**Point defects in crystals that contain silicon: distance to the site's neighbours and change in volume per atom**

For 8 point defects in crystals that contain silicon we tabulate the distance to the site's neighbours and change in volume per atom. These are computed results, obtained with PBEsol using VASP 6.6.1.

| crystal | crystal structure | defect | mean distance to neighbours (Å) | change in volume (%) |
|---|---|---|---|---|
| TaSiC2 | P3m1 | 12.5% P | 2.2716 | 4.96 |
| Pt2SiGe | Pmma | Sn-doped, cell of 32 atoms | 2.6399 | 1.42 |
| SiC | Pmm2 | N-doped, cell of 48 atoms | 1.5803 | 1.39 |
| TiNbSi4 | Pmma | 12.5% Ga | 2.7549 | 1.05 |
| HfSiC2 | R3m | Al-doped, cell of 28 atoms | 2.1026 | 1.02 |
| SiPbC2 | P3m1 | Ga-doped, cell of 36 atoms | 2.1103 | 0.74 |
| Si | R-3 | As-doped, cell of 32 atoms | 2.4493 | 0.56 |
| Si3Pb | R3m | 4.76% As | 2.6139 | 0.56 |

In this table there is no clear relation between the change in volume per atom and the distance to the site's neighbours.